Crystals of space group P-6m2 compared by shear moduli

Calculations with LDA in SIESTA 5.4.2 gave the shear moduli of the 15 crystals of space group P-6m2 in this table. The formula alone fixes the mean atomic mass, so it is not a result of the calculations.

\begin{tabular}{lrr}
\hline
crystal & shear modulus (GPa) & mean atomic mass (u) \\
\hline
Sn2SbCl & 13.7 & 98.66 \\
Ga2TeSe & 18.4 & 86.50 \\
MgZnSe2 & 18.7 & 61.91 \\
ZrWS4 & 27.4 & 67.22 \\
HfMoS4 & 29.3 & 67.11 \\
PtMoTe4 & 29.7 & 133.57 \\
BSb & 31.5 & 66.28 \\
ZrSiC2 & 34.1 & 35.83 \\
TiMoS4 & 34.7 & 45.34 \\
GePbC2 & 38.3 & 75.96 \\
BAs & 39.5 & 42.87 \\
TaWS4 & 44.9 & 82.17 \\
BP & 47.3 & 20.89 \\
B2PN & 51.7 & 16.65 \\
BN & 104.4 & 12.41 \\
\hline
\end{tabular}

As a tendency, the shear modulus is lower where the mean atomic mass is higher. An exception: TaWS4 has a higher mean atomic mass than MgZnSe2 (82.17 u against 61.91 u), and still its shear modulus of 44.9 GPa is higher than that of MgZnSe2, 18.7 GPa. Likewise, GePbC2 has a higher mean atomic mass than BSb, 75.96 u compared with 66.28 u, and still its shear modulus is higher, 38.3 GPa compared with 31.5 GPa. BN has the highest shear modulus in the table, 104.4 GPa. Sn2SbCl has the lowest shear modulus, 13.7 GPa.